The table below lists the bulk modulus, shear modulus and volume per atom of 11 crystals that contain gallium. All values were calculated with PET-OMat-S in UPET.

```
crystal,structure,bulk modulus (GPa),shear modulus (GPa),volume per atom (Å³)
AlGaIn4Sb6,Pm,37.85,19,34.3
AlGa2In3Sb6,P3m1,39.70,21,33.3
AlGaIn2As4,P3m1,53.52,30,26.6
GaIn5P6,P31m,60.04,34,25.4
Ce2GaSb4As,Cmmm,58.44,18,25.0
GaAlAs2,Pmc2_1,63.31,39,23.7
AlGaInP3,Pmm2,71.90,41,22.6
GdGa2Cu,Cmmm,77.34,44,19.1
Al2GaPd2Pt,Cmmm,150.98,38,14.8
Y4Sc3GaN8,P2/m,163.99,101,13.0
Al6GaBN8,F-43m,198.30,131,10.2
```

The crystal with the highest shear modulus is Al6GaBN8 (131 GPa), and the one with the lowest shear modulus is Ce2GaSb4As (18 GPa). In this table, a higher bulk modulus mostly comes with a higher shear modulus. We should read this as a tendency, since not every pair of crystals follows it. We can see an exception when we compare Ce2GaSb4As with AlGa2In3Sb6. Ce2GaSb4As has the higher bulk modulus (58.44 GPa against 39.70 GPa), and yet its shear modulus of 18 GPa is lower than the 21 GPa of AlGa2In3Sb6. Let us look at one more case that does not follow the pattern. For Al2GaPd2Pt the bulk modulus is 150.98 GPa and for AlGaInP3 it is 71.90 GPa, so Al2GaPd2Pt has the higher bulk modulus. Even so, its shear modulus of 38 GPa is lower than the value of 41 GPa for AlGaInP3. On average, the shear modulus is 19 GPa for the 3 crystals that contain antimony and 57 GPa for all the others.